Results for crystals of three elements: mean nearest-neighbour distance and minimum direct gap

The following table gives the mean nearest-neighbour distance and minimum direct gap of 8 crystals of three elements, as calculated in SIESTA with revPBE+D3(BJ).

<table>
<tr><th>crystal</th><th>structure</th><th>mean nearest-neighbour distance (Å)</th><th>minimum direct gap (eV)</th></tr>
<tr><td>Cd3Se2S</td><td>I-4m2</td><td>2.602</td><td>0.970</td></tr>
<tr><td>Mg3CdSe4</td><td>P-43m</td><td>2.570</td><td>2.385</td></tr>
<tr><td>Zn3Se2S</td><td>I-4m2</td><td>2.410</td><td>1.790</td></tr>
<tr><td>Na3Ag2F5</td><td>R-3m</td><td>2.353</td><td>1.990</td></tr>
<tr><td>ZnAl2S4</td><td>spinel</td><td>2.346</td><td>2.576</td></tr>
<tr><td>RbIO3</td><td>R3m</td><td>2.141</td><td>2.036</td></tr>
<tr><td>Mg2ZnO3</td><td>P-3m1</td><td>2.110</td><td>3.361</td></tr>
<tr><td>Mg3ZnO4</td><td>P4/mmm</td><td>2.105</td><td>3.676</td></tr>
</table>

At the upper end of the mean nearest-neighbour distance values is Cd3Se2S, with 2.602 Å. At the lower end is Mg3ZnO4, with 2.105 Å. The mean nearest-neighbour distance and the minimum direct gap mostly move in opposite directions. A crystal with a larger mean nearest-neighbour distance usually has a smaller minimum direct gap. Comparing Mg3CdSe4 with Na3Ag2F5 shows an exception. The mean nearest-neighbour distance of Mg3CdSe4 is larger (2.570 Å against 2.353 Å), while its minimum direct gap is larger (2.385 eV against 1.990 eV).